## Volume per atom and density of crystals of three elements

The table below lists the volume per atom and density of 10 crystals of three elements, which I calculated with SCAN in VASP 6.6.1. The mean atomic mass did not need a calculation and simply followed from the chemical formula.

```
crystal          structure  mean atomic mass (u)  volume per atom (Å³)  density (g/cm³)
ScBO3                 R-3c                 20.75                10.006            3.444
LiCrO2                C2/m                 22.73                 8.677            4.351
SiGeO4             P-42_1m                 27.45                 8.562            5.324
CaNi2Si2            I4/mmm                 42.73                14.972            4.739
NaYS2                 R-3m                 44.00                22.392            3.263
BaTiS3    cubic perovskite                 56.28                22.406            4.171
AgGaS2               I-42d                 60.43                21.345            4.701
LaTeCl              P4/nmm                100.65                28.679            5.828
Al2W3Mo3               R32                111.67                14.996           12.365
AuTe2I                Pmma                144.77                31.190            7.707
```

Crystals with a higher density mostly had a higher mean atomic mass as well. This did not hold for LiCrO2 compared with NaYS2. With a higher density of 4.351 g/cm³ against 3.263 g/cm³, LiCrO2 still had a lower mean atomic mass, 22.73 u against 44.00 u. Density is the mean atomic mass over the volume per atom. For NaYS2 the volume per atom was 22.392 Å³, against 8.677 Å³ for LiCrO2, which was enough to make NaYS2 the less dense crystal even with its heavier atoms. The lowest density belonged to NaYS2 (3.263 g/cm³) and the highest density to Al2W3Mo3 (12.365 g/cm³).